The effective electron mass and band gap reported here for 8 crystals of two elements are calculated values. I obtained them with PBE, as implemented in FLEUR MaX-R8.1, and list them in the table. The crystal structures were relaxed beforehand with r2SCAN.

| crystal | electron mass (mₑ) | band gap (eV) |
|---|---|---|
| K2S (antifluorite) | 0.36 | 2.4 |
| K2Te (antifluorite) | 0.30 | 2.2 |
| Au2S (Pn-3m) | 0.25 | 2.1 |
| Na2Te (antifluorite) | 0.22 | 2.1 |
| CuI (zinc blende) | 0.15 | 1.2 |
| Be2C (antifluorite) | 0.30 | 1.2 |
| K3Sb (Fm-3m) | 0.12 | 0.8 |
| Na3Sb (P6_3/mmc) | 0.07 | 0.4 |

At 0.36 mₑ, the effective electron mass of K2S is the largest in the table. The smallest effective electron mass, 0.07 mₑ, belongs to Na3Sb. As a rule, though not without exception, a crystal with a larger effective electron mass also has a larger band gap here. I find a departure from this tendency in Be2C and Na2Te. The effective electron mass is 0.30 mₑ for Be2C and 0.22 mₑ for Na2Te, so it is larger for Be2C, yet the band gap of Be2C, 1.2 eV, is smaller than the 2.1 eV of Na2Te.